I calculated the densities of states near the Fermi level of 15 crystals that contain sulfur with PBE, using Quantum ESPRESSO, and the values are collected in the table below. The crystal structures I started from were relaxed with PBEsol. The mean atomic mass is not something I calculated. It follows directly from the formula.

| crystal | structure | mean atomic mass (u) | DOS within 0.2 eV of the Fermi level (states/eV per atom) |
|---|---|---|---|
| Pt3TeSe4S | Cm | 118 | 0.256 |
| PtS | NiAs type | 114 | 0.554 |
| In5Te3S2 | I4/mmm | 102 | 0.397 |
| Re3As2S3 | P-62m | 101 | 0.596 |
| RuTeS | Cm | 87 | 0.590 |
| Re3S3N2 | P-62m | 85 | 0.646 |
| AlPb2PS6 | Fm-3m | 66 | 0.576 |
| TaSbS5 | I4mm | 66 | 0.435 |
| LaFePS | P4/nmm | 64 | 0.547 |
| Zn4As2S | P3m1 | 63 | 0.085 |
| GaAgSO | Pmm2 | 56 | 0.110 |
| Fe3CoSe2S2 | Pm | 56 | 0.755 |
| YCu2PS2 | I4/mmm | 52 | 0.857 |
| Mo2S3O3 | C2/m | 42 | 0.340 |
| FeCS3 | R-3c | 33 | 0.396 |

In this table, density of states near the Fermi level does not follow mean atomic mass in any consistent direction. YCu2PS2 comes out on top in density of states near the Fermi level at 0.857 states/eV per atom, while Zn4As2S sits at the bottom with 0.085 states/eV per atom. I find almost equal mean atomic masses for LaFePS and Zn4As2S, 64 u and 63 u, yet the density of states near the Fermi level is 0.547 states/eV per atom for one and 0.085 states/eV per atom for the other. Split by whether they contain phosphorus, the crystals give mean densities of states near the Fermi level of 0.660 states/eV per atom (those 3) and 0.430 states/eV per atom (the rest).

These results don't show which of the crystals can be made. Some of them exist only on paper.